For 14 crystals that contain gallium I computed the formation energy and minimum direct gap with r2SCAN+D4 in VASP. The table gives the results. I list the mean atomic mass for reference. It comes from the formula, not from the calculations.

| crystal | mean atomic mass (u) | formation energy (eV/atom) | minimum direct gap (eV) |
|---|---|---|---|
| GaBP2 (P-4m2) | 36 | -0.282 | 0.97 |
| GaTe (R3m) | 99 | -0.418 | 1.11 |
| GaIn3Te4 (P3m1) | 116 | -0.433 | 0.58 |
| Ga2TeSe (P6_3mc) | 87 | -0.519 | 0.87 |
| Al5GaAs5P (Cm) | 51 | -0.600 | 2.06 |
| Ga4TeSeS2 (P3m1) | 69 | -0.627 | 0.87 |
| GaIn3Se4 (P3m1) | 91 | -0.650 | 0.78 |
| Ga4Se3S (P3m1) | 68 | -0.706 | 1.53 |
| GaBN2 (P-4m2) | 27 | -0.727 | 3.98 |
| GaIn3S4 (P3m1) | 68 | -0.737 | 1.29 |
| GaInS2 (P6_3mc) | 62 | -0.744 | 1.49 |
| GaS (R3m) | 51 | -0.819 | 2.29 |
| Zn2GaIn3O8 (R-3m) | 48 | -1.867 | 2.10 |
| Zn2Al3GaO8 (R-3m) | 29 | -2.765 | 4.38 |

The largest minimum direct gap I found is that of Zn2Al3GaO8 (4.38 eV). The smallest minimum direct gap is that of GaIn3Te4 (0.58 eV). Broadly, the minimum direct gap falls as the mean atomic mass rises across the table, though not in every case. Ga4Se3S and GaBP2 go against this. Ga4Se3S has the higher mean atomic mass of the two (68 u against 36 u), but its minimum direct gap of 1.53 eV is larger than the 0.97 eV of GaBP2. Replacing one element by the next in its group, as in GaIn3S4 1.29 eV, GaIn3Se4 0.78 eV, GaIn3Te4 0.58 eV, lowers the minimum direct gap at each step.